### Crystals of space group R-3c: mean nearest-neighbour distance and density

The following mean nearest-neighbour distance and density of 11 crystals of space group R-3c come from calculations I ran in UPET with PET-MAD-S 1.6. Unlike the other columns, the mean atomic mass is fixed by the formula.

```
crystal  mean nearest-neighbour distance (Å)  mean atomic mass (u)  density (g/cm³)
GaBO3                                 1.5005                    26            4.969
VAl5                                  2.6962                    31            3.441
TeSe3                                 2.8105                    91            6.055
In2S3                                 2.5628                    65            4.864
LuBO3                                 1.5474                    47            6.887
NaNO3                                 1.4755                    17            2.320
La2O3                                 2.3953                    65            6.172
AlBO3                                 1.4875                    17            3.592
In2O3                                 2.1291                    56            7.239
LaCoO3                                2.0213                    49            7.428
In2Se3                                2.6997                    93            6.014
```

Where the mean nearest-neighbour distance is larger, the mean atomic mass tends to be higher too. The tendency does not hold for VAl5 and In2O3. Although VAl5 has the larger mean nearest-neighbour distance, 2.6962 Å compared with 2.1291 Å, its mean atomic mass of 31 u is lower than the 56 u of In2O3.